## Shear modulus and elastic constant C11 of crystals that contain copper

Listed below are 19 crystals that contain copper together with their shear modulus and elastic constant C11. These values were obtained from calculations with r2SCAN performed in VASP 6.6.1. The mean atomic mass required no calculation of the crystal and was obtained from the formula alone.

```
crystal,shear modulus (GPa),mean atomic mass (u),C11 (GPa)
Cu2HgCl4 (I-42m),3,67.1,25.3
AlCuHg2Se4 (I-4),21,100.9,77.2
Mg2ScCuS4 (I-42m),19,35.7,79.4
Mg2InCuS4 (I-42m),23,44.4,83.2
NbCu3Se4 (I-42m),16,74.9,86.4
Cu2Se (antifluorite),5,68.7,97.7
AlCuSe2 (R-3m),19,62.1,98.5
In2CuAsSe2 (I-4m2),25,87.7,101.5
TlCuS2 (P-4m2),22,83.0,104.8
Al3CuAs2Te2 (P-4m2),34,68.7,121.0
CuO (wurtzite),21,39.8,163.4
InCuO2 (R-3m),38,52.6,177.2
NbAlCuPt (F-43m),34,94.6,207.3
CuO (P4_2/mmc),23,39.8,226.4
CuAsN2 (I-42d),73,41.6,227.9
GaCuO2 (R-3m),65,41.3,257.3
Ni7Cu (Fm-3m),97,59.3,287.2
CuPN2 (I-42d),110,30.6,320.4
LuCuO3 (cubic perovskite),94,57.3,393.5
```

Of the crystals in the table, LuCuO3 had the highest elastic constant C11, at 393.5 GPa, and Cu2HgCl4 the lowest, at 25.3 GPa. A tendency was apparent for the shear modulus to be higher in crystals whose elastic constant C11 was higher. A comparison of Cu2Se and AlCuHg2Se4 gave a contrary result: Cu2Se had a higher elastic constant C11 (97.7 GPa, against 77.2 GPa for AlCuHg2Se4), but its shear modulus was lower (5 GPa, against 21 GPa). The 5 crystals that contain oxygen had a mean elastic constant C11 of 243.6 GPa, against 137.0 GPa for the others. A similar elastic constant C11 did not imply a similar shear modulus: CuO (P4_2/mmc) and CuAsN2, with 226.4 GPa and 227.9 GPa, had a shear modulus of 23 GPa and 73 GPa respectively.